The table lists the calculated band gaps of 14 crystals of space group P-43m, obtained with WC in Elk 10.4.9. The calculations use structures previously relaxed with PBE. The mean atomic mass follows from the formula and is not a calculated result.

```
crystal   mean atomic mass (u)  band gap (eV)
Na3CuI4                     80            2.1
Mg3CdSe4                    63            1.8
Na3CuBr4                    57            1.7
Al4As3P                     45            1.3
Al4AsP3                     34            1.2
Al3InAs4                    62            1.0
AlB3P4                      23            0.9
Zn3CdSe4                    78            0.8
Si5Ge3                      45            0.4
Ga4As3P                     67            0.4
GaB3P4                      28            0.3
Ta4GeC3                    104            0.0
SiGe7                       67            0.0
Ti4GeC3                     38            0.0
```

Across the table, the band gap gives no clear indication of the mean atomic mass. Averaged over the 4 crystals that contain germanium, the band gap is 0.1 eV. The remaining crystals average 1.1 eV.